For 9 sheets that contain aluminium, the band gap and mean nearest-neighbour distance given here come from PBE calculations run in GPAW.

| crystal | band gap (eV) | mean nearest-neighbour distance (Å) |
|---|---|---|
| AlBN2 | 3.4 | 1.54 |
| AlBP2 | 1.7 | 1.97 |
| Al6TeSe3S2 | 2.0 | 2.44 |
| AlGa3In4Te4Se4 | 0.5 | 2.64 |
| Al4TeSeS2 | 1.5 | 2.40 |
| Al4Te2SeS | 1.4 | 2.52 |
| ScAlTe2S | 0.0 | 2.69 |
| AlBSb2 | 0.6 | 2.27 |
| AlBAs2 | 1.3 | 2.07 |

Crystals with a larger mean nearest-neighbour distance mostly have a smaller band gap, though not without exception. Compare Al6TeSe3S2 with AlBAs2: the mean nearest-neighbour distance is 2.44 Å against 2.07 Å, while the band gap is 2.0 eV against 1.3 eV, so the band gap of Al6TeSe3S2 is larger despite its larger mean nearest-neighbour distance. AlBN2 has the largest band gap in the table (3.4 eV), and ScAlTe2S has the smallest band gap (0.0 eV).